For this table I ran CP2K with PBE+D4 on 7 crystals that contain gallium and took their volume per atom, minimum direct gap and density from the output. I added the mean atomic mass for comparison, but it comes straight from the formula rather than from the calculations.

| crystal | volume per atom (Å³) | minimum direct gap (eV) | density (g/cm³) | mean atomic mass (u) |
|---|---|---|---|---|
| GaInN2 (P3m1) | 13.7 | 0.26 | 6.4 | 53.14 |
| GaTe (P-6m2) | 29.7 | 0.45 | 5.5 | 98.66 |
| GaSe (R3m) | 24.3 | 0.70 | 5.1 | 74.35 |
| AlGa2As3 (P3m1) | 23.0 | 0.73 | 4.7 | 65.20 |
| GaAgO2 (P6_3/mmc) | 12.2 | 1.68 | 7.1 | 52.40 |
| LiGaO2 (P6_3/mmc) | 11.0 | 2.84 | 4.1 | 27.17 |
| GaAlN2 (P-4m2) | 10.9 | 2.88 | 4.7 | 31.18 |

As far as I can see, minimum direct gap tends to drop as volume per atom rises in this set. Compare GaSe with GaInN2. The volume per atom of GaSe is 24.3 Å³, that of GaInN2 13.7 Å³, but the minimum direct gap of GaSe, 0.70 eV, is larger than that of GaInN2, 0.26 eV. The spread in minimum direct gap is set by GaAlN2, at 2.88 eV, and GaInN2, at 0.26 eV.